Here 10 crystals that contain aluminium are listed with minimum direct gaps. These values were calculated in VASP with optB88-vdW. The crystal structures had been relaxed beforehand with PBEsol. Mean atomic masses come from the chemical formula alone.

| crystal | structure | minimum direct gap (eV) | mean atomic mass (u) |
|---|---|---|---|
| Al2In3SbAs4 | Cm | 0.3 | 81.99 |
| GaAlAs2 | R3m | 0.7 | 61.64 |
| AlGa3As2P2 | P3m1 | 0.8 | 55.99 |
| Al2SbP | P3m1 | 0.5 | 51.67 |
| AlInP2 | R3m | 1.6 | 50.94 |
| BaAlBO3F2 | P-62c | 6.6 | 32.64 |
| ScAlGaN3 | I4mm | 0.9 | 30.61 |
| SrTiAl2O6 | P4/mmm | 0.9 | 28.54 |
| Al3GaO6 | R3 | 5.0 | 24.67 |
| ScAlO3 | Pnma | 3.6 | 23.99 |

Of the crystals in the table, BaAlBO3F2 has the largest minimum direct gap, at 6.6 eV. The smallest minimum direct gap belongs to Al2In3SbAs4, at 0.3 eV. The mean atomic mass and the minimum direct gap tend to move in opposite directions in this table. The tendency fails for BaAlBO3F2 and SrTiAl2O6. The mean atomic mass is 32.64 u for BaAlBO3F2 and 28.54 u for SrTiAl2O6. The minimum direct gap is 6.6 eV for BaAlBO3F2 and 0.9 eV for SrTiAl2O6, so that of BaAlBO3F2 is larger. The mean minimum direct gap is 4.0 eV for crystals that contain oxygen. There are 4 of them. The remaining crystals average 0.8 eV.